### Survey of Fermi velocity, formation energy and density of states near the Fermi level across crystals that contain sodium

Calculations with PBEsol in VASP provided the Fermi velocity, formation energy and density of states near the Fermi level of 7 crystals that contain sodium, which are presented in the following table. Unlike the other columns, the mean atomic mass is not a result of the calculations but is obtained from the formula of each crystal.

```
crystal           mean Fermi velocity (×10⁵ m/s)  formation energy (eV/atom)  mean atomic mass (u)  DOS within 0.2 eV of the Fermi level (states/eV per atom)
NaCaO2 (P4/mmm)                              1.0                       -1.85                 23.77                                                        1.6
NaSi (rock salt)                             6.7                        0.94                 25.54                                                        0.7
Na3Sn (I4/mmm)                               6.9                       -0.15                 46.92                                                        0.3
NaCoTeO (R3m)                                2.3                       -0.61                 56.38                                                        0.7
NaPbO2 (P4/mmm)                              7.6                       -1.23                 65.55                                                        0.2
NaCd (CsCl type)                            10.1                        0.00                 67.70                                                        0.4
NaIn2 (I4/mmm)                               9.2                       -0.12                 84.21                                                        0.3
```

The Fermi velocity ranges from 1.0 ×10⁵ m/s for NaCaO2 to 10.1 ×10⁵ m/s for NaCd. In the majority of cases, the crystals of higher Fermi velocity are also those of higher mean atomic mass. One departure from the trend concerns NaSi and NaCoTeO. With 6.7 ×10⁵ m/s against 2.3 ×10⁵ m/s, NaSi has the higher Fermi velocity, but its mean atomic mass (25.54 u) is lower than that of NaCoTeO (56.38 u). Of the crystals in the table, 3 contain oxygen. Their Fermi velocity averages 3.6 ×10⁵ m/s, against 8.2 ×10⁵ m/s for the others.